## Electronic permittivity, band gap, volume per atom and minimum optical phonon frequency of crystals that contain fluorine

For 6 crystals that contain fluorine, the electronic permittivity, band gap, volume per atom and minimum optical phonon frequency were calculated with PBE+D4 using VASP 6.6.1. The results are given in the table.

| crystal | structure | electronic relative permittivity | band gap (eV) | volume per atom (Å³) | min. optical phonon at Γ (cm⁻¹) |
|---|---|---|---|---|---|
| SrF2 | fluorite | 2.23 | 6.82 | 16.556 | 207 |
| NaHF2 | R-3m | 1.71 | 6.88 | 12.166 | 153 |
| AgHF2 | R-3m | 2.37 | 1.60 | 14.425 | 108 |
| CsCdF3 | cubic perovskite | 2.60 | 3.28 | 18.643 | 78 |
| RbCdF3 | cubic perovskite | 2.39 | 3.15 | 17.967 | 60 |
| KCdF3 | cubic perovskite | 2.29 | 3.07 | 17.597 | -30 |

The electronic permittivity tends to increase with the volume per atom: crystals whose volume per atom is larger mostly have a higher electronic permittivity. Compared with AgHF2, SrF2 has a larger volume per atom (16.556 Å³ against 14.425 Å³) and nevertheless a lower electronic permittivity (2.23 against 2.37). The 3 crystals that contain cadmium have a mean volume per atom of 18.069 Å³, compared with 14.382 Å³ for the others. Band gaps calculated with PBE+D4 are usually smaller than measured values. The negative entries in the phonon frequency table correspond to imaginary frequencies. Each such entry indicates that the structure is not stable in this form.